## Table of net spin moments per atom for crystals that contain germanium

Calculations with HSE06, carried out in the unnamed plane-wave code, gave the net spin moments per atom of 12 crystals that contain germanium shown in the table. The geometries used here were taken from earlier relaxations with r2SCAN. The mean atomic mass column was determined from the composition alone and did not depend on the calculations.

```
crystal,structure,net moment per atom (μB),mean atomic mass (u)
Mn5Ge2,C2/c,2.74,60
Mn4GeTe5,R-3m,2.00,93
Fe2Co3Ge,P-3m1,1.83,60
FeCo3Ge,Cmcm,1.60,61
FeCoRuGe,P3m1,1.26,72
FeCoRuGe,F-43m,1.25,72
FeGe,P2_13,1.15,64
Fe4SiGe3,R3,1.07,59
Fe2SiGe,P2_1,0.90,53
V2GeO4F2,Pnma,0.44,31
Ga4Co6GeSn3,C2,0.37,76
Ga2Co3GeSn,C2/c,0.37,73
```

The data gave no indication that the net spin moment per atom and the mean atomic mass were related.